For 10 films that contain zinc, the band gap and ionisation energy were calculated with HSE06@PBE, using GPAW, and the results are collected in the following table. All structures used here had been relaxed beforehand, with r2SCAN.

```
crystal           crystal structure    film  band gap (eV)  ionisation energy (eV)
CaZn2P2(10-11)                P-3m1   6.1 Å            1.8                     5.3
ZnSn2O3(100)                   C2/m   8.9 Å            2.7                     5.5
ZnCd2SeS2(100)                I-4m2   4.1 Å            2.9                     6.3
Mg2Zn4Te3S3(010)                 Cm   6.2 Å            3.2                     6.4
ZnSe(10-10)                wurtzite   7.0 Å            2.9                     6.4
Zn2CdSeS2(100)                I-4m2   5.9 Å            2.8                     6.4
ZnCdSe2(11-20)                 P3m1   6.2 Å            2.8                     6.5
ZnSiN2(100)                  Pna2_1  10.5 Å            3.4                     6.5
MgZnSeS(11-20)                  R3m   6.0 Å            3.5                     6.7
Zn2SnO4(010)                   Pbam  14.6 Å            3.1                     7.6
```

The largest band gap in the table is found for MgZnSeS(11-20), at 3.5 eV, and the smallest band gap for CaZn2P2(10-11), at 1.8 eV. Crystals with a higher ionisation energy are generally found to have a larger band gap as well, although the trend is not followed in every case.

The trend does not hold for ZnCdSe2(11-20) and Mg2Zn4Te3S3(010): although ZnCdSe2(11-20) has the higher ionisation energy of the two (6.5 eV against 6.4 eV), its band gap of 2.8 eV is smaller than the 3.2 eV of Mg2Zn4Te3S3(010). A further exception is given by Zn2CdSeS2(100) and ZnCd2SeS2(100): Zn2CdSeS2(100) has the higher ionisation energy (6.4 eV against 6.3 eV), yet its band gap of 2.8 eV is smaller than the 2.9 eV found for ZnCd2SeS2(100).